Listed are 8 films that contain tungsten with their surface energy and mean nearest-neighbour distance, as calculated in LAMMPS with EAM.

| crystal | crystal structure | film | surface energy (J/m²) | mean nearest-neighbour distance (Å) |
|---|---|---|---|---|
| TaW3(010) | Cmmm | 6.8 Å | 2.40 | 2.74 |
| TiW(100) | P2_1/m | 10.9 Å | 2.30 | 2.73 |
| W5Mo2(100) | Fmmm | 4.7 Å | 2.84 | 2.72 |
| W4Mo3(110) | I4/mmm | 11.1 Å | 2.41 | 2.72 |
| W3Mo(010) | P2_1/m | 8.9 Å | 2.46 | 2.71 |
| ReW4(0001) | R-3m | 13.6 Å | 3.05 | 2.68 |
| WMo3(0001) | R-3m | 5.4 Å | 2.91 | 2.64 |
| WMo(001) | P2_1/m | 5.1 Å | 3.10 | 2.64 |

In surface energy, the table spanned 2.30 J/m² (TiW(100)) to 3.10 J/m² (WMo(001)). In most pairs of crystals, the one with the larger mean nearest-neighbour distance had the lower surface energy. The comparison of TaW3(010) with TiW(100) ran the other way. With 2.74 Å against 2.73 Å, TaW3(010) had the larger mean nearest-neighbour distance, yet its surface energy of 2.40 J/m² was higher than the 2.30 J/m² of TiW(100).